The table below contains 7 crystals with the rock-salt structure, together with their Poisson's ratio, lattice parameter a and shear modulus as calculated in UPET with PET-OMat-S.

```
crystal  Poisson's ratio   a (Å)  shear modulus (GPa)
NiS                0.344  4.7264                 41.4
SnC                0.206  4.7881                103.1
SnO                0.352  5.1193                 32.7
AlAs               0.272  5.3086                 38.8
PbS                0.272  6.0034                 26.4
CaTe               0.247  6.3996                 23.5
TlCl               0.337  6.5235                  7.0
```

The shear modulus broadly runs against the lattice parameter a: where the lattice parameter a is larger, the shear modulus is mostly lower. The tendency does not hold for every pair. For SnC, the lattice parameter a is larger than for NiS (4.7881 Å and 4.7264 Å), but the shear modulus is higher (103.1 GPa and 41.4 GPa). For NiS and SnC, the lattice parameter a is nearly equal (4.7264 Å and 4.7881 Å), while the shear modulus differs markedly (41.4 GPa and 103.1 GPa).